We report calculated minimum optical phonon frequency, maximum zone-centre phonon frequency without LO shift and formation energy for 9 crystals that contain rhenium. Calculations used PBEsol in the unnamed code.

```
crystal    structure  min. optical phonon at Γ (cm⁻¹)  max. phonon at Γ, no LO shift (cm⁻¹)  formation energy (eV/atom)
TaReMoP3         P-6                            132.8                                 432.6                       −0.70
Re2W3           R-3m                            113.1                                 183.7                        0.08
Re2SiGe         P2_1                            110.6                                 433.1                       −0.13
Al2Re       P6_3/mmc                            102.8                                 439.8                        0.31
NaAuRe2O8        I-4                             41.9                                 945.5                       −1.42
NaInRe2O8        I-4                             36.9                                 948.7                       −1.65
Sr2ReGeO6      P-3m1                            −83.8                                 647.3                       −2.00
SrReTeO6        P312                           −119.3                                 702.9                       −1.77
Re2Si       P6_3/mmc                           −148.2                                 324.5                        0.23
```

In most cases the formation energy is lower where the maximum zone-centre phonon frequency without LO shift is higher. Compared with TaReMoP3, Al2Re has a higher maximum zone-centre phonon frequency without LO shift (439.8 cm⁻¹ against 432.6 cm⁻¹), while its formation energy is higher (0.31 eV/atom against −0.70 eV/atom). NaAuRe2O8 and Sr2ReGeO6 also depart from the trend. NaAuRe2O8 has the higher maximum zone-centre phonon frequency without LO shift (945.5 cm⁻¹ against 647.3 cm⁻¹), but its formation energy is higher than that of Sr2ReGeO6 (−1.42 eV/atom against −2.00 eV/atom). The 4 crystals that contain oxygen have a mean formation energy of −1.71 eV/atom, against −0.04 eV/atom for the remainder. TaReMoP3 and Al2Re have nearly equal maximum zone-centre phonon frequency without LO shift (432.6 cm⁻¹ and 439.8 cm⁻¹) but clearly different formation energy (−0.70 eV/atom and 0.31 eV/atom). Where the table lists a negative phonon frequency, that frequency is imaginary. Such a mode implies that this form of the structure is not stable.